### Change in volume per atom and density of states near the Fermi level in point defects in crystals that contain tantalum, computed values

Each row is one of 7 point defects in crystals that contain tantalum. The columns give the change in volume per atom and density of states near the Fermi level. These are calculated values (revTPSS, VASP 6.6.1).

| crystal | crystal structure | defect | change in volume (%) | DOS within 0.4 eV of the Fermi level (states/eV per atom) |
|---|---|---|---|---|
| TiTaAl4 | Amm2 | Sn-doped, cell of 36 atoms | 1.15 | 0.451 |
| TaNbAl6 | P4/mmm | 16.7% Zn | −0.79 | 0.295 |
| TaNbRu2 | P4/mmm | 25% W, −0.8% biaxial strain in the (001) plane | 0.37 | 0.845 |
| Zr3TaAl2C2 | P3m1 | O-doped, cell of 32 atoms | −1.09 | 0.357 |
| Ta5Si3 | P6_3/mcm | Nb-doped, cell of 32 atoms | 0.10 | 0.613 |
| TaWMo2Si8 | Pmmm | 6.25% In | 2.80 | 0.252 |
| Ta2Nb2CN3 | P3m1 | 25% Bi | 5.95 | 0.412 |

The density of states near the Fermi level is highest for TaNbRu2 with 25% W (0.845 states/eV per atom) and lowest for TaWMo2Si8 with 6.25% In (0.252 states/eV per atom). Change in volume per atom and density of states near the Fermi level seem unrelated in this set of crystals. Neither follows the other in a clear way.